Density, mean nearest-neighbour distance and formation energy in crystals that contain arsenic

I calculated the density, mean nearest-neighbour distance and formation energy of 9 crystals that contain arsenic with r2SCAN, using VASP, and the table lists the results. Mean atomic masses are taken from the formula of each crystal. They are not calculated results.

| crystal | density (g/cm³) | mean nearest-neighbour distance (Å) | mean atomic mass (u) | formation energy (eV/atom) |
|---|---|---|---|---|
| ZnSnAs2 (Amm2) | 5.5 | 2.504 | 83 | -0.215 |
| Ga2InAs3 (Pm) | 5.4 | 2.483 | 80 | -0.413 |
| LiLaCdAs2 (Pmmm) | 6.2 | 2.829 | 82 | -0.878 |
| AlGa4Sb2As3 (R3m) | 5.1 | 2.504 | 77 | -0.337 |
| Cs3As2I9 (P-3m1) | 4.6 | 3.096 | 121 | -1.085 |
| Na3AsSe4 (I-43m) | 3.8 | 2.589 | 57 | -0.852 |
| AlGaAsP (Cm) | 3.9 | 2.388 | 51 | -0.584 |
| GaIn5SbAs5 (P3m1) | 5.5 | 2.614 | 95 | -0.369 |
| La2AsN (P4/mmm) | 6.2 | 2.908 | 92 | -1.331 |

Of the crystals listed, ZnSnAs2 has the highest formation energy, -0.215 eV/atom, and La2AsN the lowest, -1.331 eV/atom. Where one crystal has a higher formation energy than another, its mean nearest-neighbour distance is usually smaller. ZnSnAs2 has a higher formation energy than AlGaAsP (-0.215 eV/atom against -0.584 eV/atom), yet its mean nearest-neighbour distance is larger: 2.504 Å against 2.388 Å.